Point defects in crystals that contain nitrogen: change in volume per atom and distance to the site's neighbours

For 17 point defects in crystals that contain nitrogen, the change in volume per atom and distance to the site's neighbours were calculated with MACE-MPA-0 in MACE 0.3.16 and are given below.

| crystal | crystal structure | defect | change in volume (%) | mean distance to neighbours (Å) |
|---|---|---|---|---|
| ZrBN2Cl | I-4m2 | S-doped, cell of 25 atoms | 7.39 | 1.72 |
| Si5GeN8 | Pm | Bi-doped, cell of 28 atoms | 6.51 | 2.10 |
| Ti3CrN4 | Pm-3m | Bi-doped, cell of 32 atoms | 6.37 | 2.31 |
| ScInN2 | P4/mmm | Se-doped, cell of 32 atoms | 4.35 | 2.53 |
| YScGaN3 | P3m1 | Ca-doped, cell of 24 atoms | 2.43 | 2.39 |
| YSc3AlN5 | Imm2 | 10% C | 1.47 | 2.32 |
| Ta2W3N5 | P-6m2 | 20% C | 1.27 | 2.22 |
| HfTiN2 | P4/mmm | 25% C | 1.03 | 2.21 |
| Sc2InN3 | C2/m | 8.33% C | 0.87 | 2.31 |
| SiN2 | Pa-3 | Al-doped, cell of 24 atoms | 0.82 | 1.96 |
| AlGa2N3 | R3 | Ge-doped, cell of 24 atoms | 0.72 | 1.91 |
| Ti2CN | R-3m | 14.3% O | 0.35 | 2.20 |
| AlN | wurtzite | Ga-doped, cell of 72 atoms | 0.28 | 1.96 |
| Ti2AlN | P6_3/mmc | 12.5% Zn | 0.22 | 2.92 |
| SrMg2N2 | P4mm | 8.33% Cu | 0.05 | 2.23 |
| TaNb3N4 | P-6m2 | 25% O | -0.40 | 2.28 |
| LuN | I4/mmm | 25% Hf, −0.8% biaxial strain in the (001) plane | -2.09 | 2.30 |

The distance to the site's neighbours does not follow the change in volume per atom in any clear way. The change in volume per atom ranges from -2.09 % for LuN with 25% Hf to 7.39 % for S-doped ZrBN2Cl.